Calculated mean nearest-neighbour distance and elastic constant C12 of crystals that contain tungsten

Below you will find 9 crystals that contain tungsten. Their mean nearest-neighbour distance and elastic constant C12 were computed with PET-OMat-S in UPET.

```
crystal       structure  mean nearest-neighbour distance (Å)  C12 (GPa)
W3MoO12          P4/mmm                                1.920         35
Zn2FeW           P4/mmm                                2.642         55
Ca2WMoO8            I-4                                1.919         62
HfWN2              P3m1                                2.022        162
Ga3W2              P4/m                                2.592        164
TiWPS             P-6m2                                2.455        174
W2MoC3            P-6m2                                2.205        198
TiPtRuW            P4mm                                2.597        213
Hf4TiWSi2O16      P-4m2                                1.822        254
```

Zn2FeW comes out on top in mean nearest-neighbour distance, at 2.642 Å, while Hf4TiWSi2O16 sits at the bottom with 1.822 Å. Knowing the mean nearest-neighbour distance of one of these crystals tells you little about its elastic constant C12. Some of these crystals exist only on paper, and calculations of this kind do not show whether they can be made.